# Results for crystals of two elements: minimum direct gap, volume per atom and shortest interatomic distance

This table contains minimum direct gap, volume per atom and shortest interatomic distance of 9 crystals of two elements, computed at the PBE level with the unnamed code. Unlike the other columns, the mean atomic mass follows from the formula alone.

| crystal | structure | mean atomic mass (u) | minimum direct gap (eV) | volume per atom (Å³) | shortest distance (Å) |
|---|---|---|---|---|---|
| KF | zinc blende | 29.05 | 5.24 | 26.3 | 2.577 |
| BAs | P4_2/mnm | 42.87 | 1.18 | 14.7 | 2.063 |
| YN | rock salt | 51.46 | 0.61 | 14.8 | 2.453 |
| CeO2 | fluorite | 57.37 | 1.97 | 13.6 | 2.366 |
| WO3 | P4/nmm | 57.96 | 0.62 | 14.3 | 1.752 |
| Cs2O2 | Immm | 74.45 | 1.73 | 27.6 | 1.508 |
| KI | rock salt | 83.00 | 3.86 | 46.3 | 3.591 |
| CsBr | zinc blende | 106.41 | 4.15 | 68.7 | 3.548 |
| PbTe | rock salt | 167.40 | 0.83 | 35.4 | 3.285 |

- In general, the volume per atom is larger where the shortest interatomic distance is larger.
- An exception is seen for CeO2 and Cs2O2: CeO2 has the larger shortest interatomic distance of the two (2.366 Å against 1.508 Å), yet its volume per atom is smaller (13.6 Å³ against 27.6 Å³).
- KI shows the largest shortest interatomic distance of the table and Cs2O2 the smallest.